**Calculated lattice parameter a, band gap and formation energy for crystals of space group Imm2 that contain phosphorus**

The following 6 crystals of space group Imm2 that contain phosphorus were calculated with LDA in SIESTA. The table gives their lattice parameter a, band gap and formation energy.

| crystal | a (Å) | band gap (eV) | formation energy (eV/atom) |
|---|---|---|---|
| Al2BP3 | 3.5737 | 0.719 | −0.4122 |
| Ga2BP3 | 3.5777 | 0.691 | −0.3069 |
| Ga5Sb3P2 | 4.1226 | 0.172 | −0.1879 |
| Ga4InSb3P2 | 4.1686 | 0.000 | −0.1587 |
| In2BP3 | 3.7302 | 0.202 | −0.0866 |
| B4AsPN2 | 2.9723 | 0.000 | 0.2526 |

There is an inverse tendency: where the formation energy is higher, the band gap is usually smaller. The tendency does not hold for In2BP3 and Ga5Sb3P2. Although In2BP3 has a higher formation energy (−0.0866 eV/atom against −0.1879 eV/atom), its band gap is larger (0.202 eV against 0.172 eV). Replacing one element by the next heavier one in its group lowers the band gap at every step: Al2BP3 0.719 eV, Ga2BP3 0.691 eV, In2BP3 0.202 eV.